Using CP2K with PBE, the distance to the site's neighbours and change in volume per atom were calculated for 9 point defects in crystals that contain gallium, and the results are collected below.

| crystal | crystal structure | defect | mean distance to neighbours (Å) | change in volume (%) |
|---|---|---|---|---|
| Ga3InN4 | P3m1 | 16.7% Ge | 2.00 | 1.85 |
| Al2GaN3 | P6_3mc | 16.7% O | 2.05 | 2.74 |
| Sc2Al3GaN6 | Amm2 | 16.7% C | 2.16 | 2.03 |
| Al2Ga2InP5 | Imm2 | 10% Si | 2.31 | -0.28 |
| Sc3GaN4 | R-3m | 6.25% S | 2.40 | 3.38 |
| AlGa4As2P3 | Imm2 | 12.5% Ge | 2.48 | 1.48 |
| Ga2AsN | R3m | 14.3% Te | 2.62 | 3.08 |
| GaInAsP | Cm | 25% Te | 2.80 | 5.60 |
| Hf2GaSb3 | P-4m2 | 25% W | 2.94 | -3.20 |

The change in volume per atom and the distance to the site's neighbours of these crystals do not appear to be related in any systematic way.